The calculations cover 12 point defects in crystals that contain arsenic. They were run with CHGNet 0.3.0+D3(BJ) in the chgnet package. The table collects the resulting distance to the site's neighbours and change in volume per atom.

```
crystal      crystal structure                      defect  mean distance to neighbours (Å)  change in volume (%)
In2AsP                   P-4m2   C-doped, cell of 32 atoms                             2.18                  -2.7
Al2Ga4As3P3                 Cm   C-doped, cell of 36 atoms                             2.01                  -2.4
Al2GaAs3                 I-4m2                     16.7% S                             2.39                  -2.0
Ga5InAs6                    Cm                      10% Fe                             2.24                  -0.9
Hg3AsSe4I               P6_3mc   P-doped, cell of 36 atoms                             2.43                  -0.7
GaIn3As4                 P-43m  Si-doped, cell of 32 atoms                             2.36                  -0.6
Al4In3As7                  R3m  Si-doped, cell of 42 atoms                             2.44                   0.0
Ga8As7P                     Pm                    6.25% Ge                             2.46                   0.2
AlInAsP                   P3m1  Mg-doped, cell of 36 atoms                             2.53                   0.9
Al3AsP2                   P3m1  Sn-doped, cell of 54 atoms                             2.62                   1.0
In4AsP3                  P-43m  Sn-doped, cell of 32 atoms                             2.77                   1.1
Ga2SbAs                  P-4m2  Te-doped, cell of 32 atoms                             2.73                   2.0
```

Te-doped Ga2SbAs has the largest change in volume per atom here, 2.0 %. C-doped In2AsP has the smallest, -2.7 %. A larger distance to the site's neighbours usually means a larger change in volume per atom in this table. The link is a tendency, not an exact one. C-doped In2AsP and C-doped Al2Ga4As3P3 do not fit the tendency. C-doped In2AsP has a larger distance to the site's neighbours (2.18 Å, against 2.01 Å for C-doped Al2Ga4As3P3). Its change in volume per atom is smaller all the same (-2.7 %, against -2.4 %).